## Electron affinity, minimum direct gap and ionisation energy of films with (11-20) faces

The table below has 10 films with (11-20) faces in it. The columns are electron affinity, minimum direct gap and ionisation energy. None of it is measured. It all comes from HSE06@PBE runs in GPAW 26.7.0. Structures first, then these numbers. The structures were relaxed with PBEsol.

| crystal | crystal structure | film | electron affinity (eV) | minimum direct gap (eV) | ionisation energy (eV) |
|---|---|---|---|---|---|
| Al2O3(11-20) | R-3c | 4.8 Å | 3.3 | 4.725 | 8.04 |
| YAlO3(11-20) | – | 8 Å, O at the surface | 2.1 | 5.662 | 7.74 |
| ZnS(11-20) | wurtzite | 11.3 Å | 3.2 | 3.787 | 6.95 |
| AlBN2(11-20) | P3m1 | 7.1 Å | 2.2 | 3.678 | 5.84 |
| GaAlAs2(11-20) | R3m | 10.1 Å | 4.1 | 1.767 | 5.49 |
| SiSn(11-20) | P3m1 | 6.4 Å, H-capped | 3.0 | 2.036 | 5.06 |
| Tl3AsSe3(11-20) | R3m | 4.9 Å | 2.6 | 2.370 | 4.93 |
| Ca2SbCl(11-20) | P3m1 | 4.6 Å | 2.5 | 2.195 | 4.49 |
| ZrSiC2(11-20) | P6_3mc | 5.0 Å | 3.3 | 0.822 | 4.13 |
| K2PtC2(11-20) | – | 10 Å, K at the surface | 1.4 | 1.513 | 2.96 |

- The minimum direct gap runs from 0.822 eV for ZrSiC2(11-20) up to 5.662 eV for YAlO3(11-20).
- Put the ionisation energy next to the minimum direct gap. Mostly, when one goes up, so does the other.
- The trend isn't perfect. Compare GaAlAs2(11-20) with Tl3AsSe3(11-20). Ionisation energy: 5.49 eV and 4.93 eV. Minimum direct gap: 1.767 eV and 2.370 eV. So GaAlAs2(11-20) has the higher ionisation energy, but its minimum direct gap is smaller.
- Mean minimum direct gap: 3.958 eV for the 4 crystals that contain aluminium, 2.120 eV for the others.